### Table of formation energies for crystals of space group Fd-3m

Listed here are formation energies for 11 crystals of space group Fd-3m. They were obtained from calculations with GPAW at the PBE level. Mean atomic masses follow from the formula of each crystal and are not results of the calculations.

```
crystal   formation energy (eV/atom)  mean atomic mass (u)
Co3Te4                       −0.1350                  98.2
GaH3                          0.2717                  18.2
KOs2S6                       −0.0944                  68.0
Fe3O4                        −1.2376                  33.1
HfWC2                        −0.4821                  96.6
Sn3N4                         0.2318                  58.9
HfNbC2                       −0.8258                  73.9
TaNbC2                       −0.6489                  74.5
CsMo2O6                      −1.9950                  46.8
Sn2Sb2O7                     −1.3406                  53.9
AlCu                         −0.0759                  45.3
```

In this table the formation energy is highest for GaH3 and lowest for CsMo2O6, with values of 0.2717 eV/atom and −1.9950 eV/atom. Sorting the crystals by mean atomic mass gives no systematic ordering of the formation energy. A mean formation energy of −1.5244 eV/atom is found for the 3 crystals that contain oxygen, and one of −0.2198 eV/atom for the rest.